### Maximum gap near the Fermi level and distance to the site's neighbours of lithium-doped crystals

This table gathers calculated values of the maximum gap near the Fermi level and distance to the site's neighbours for 9 lithium-doped crystals. All of them come from PBEsol calculations run in VASP.

```
crystal	crystal structure	defect	max. gap near the Fermi level (eV)	mean distance to neighbours (Å)
ZnO	wurtzite	Li-doped, cell of 36 atoms	0.956	1.970
NiO	R-3m	Li-doped, cell of 28 atoms	0.527	2.131
MgH2O2	–	Li-doped, sheet, cell of 35 atoms	3.226	2.142
Mg3Zn2O5	C2/m	Li-doped, cell of 30 atoms	3.014	2.157
ZnGeN2	R-3m	Li-doped, cell of 28 atoms	1.171	2.241
NaH	rock salt	Li-doped, cell of 32 atoms	3.492	2.253
ZnS	R3m	Li-doped, cell of 30 atoms	2.160	2.355
Zn2SeS	R3m	Li-doped, cell of 28 atoms	1.708	2.418
SrCd2As2	P-3m1	Li-doped, cell of 30 atoms	0.268	2.690
```

The largest distance to the site's neighbours in this set belongs to Li-doped SrCd2As2 (2.690 Å), and the smallest distance to the site's neighbours belongs to Li-doped ZnO (1.970 Å). The maximum gap near the Fermi level gives little indication of the distance to the site's neighbours here, since the two do not follow each other in any clear way.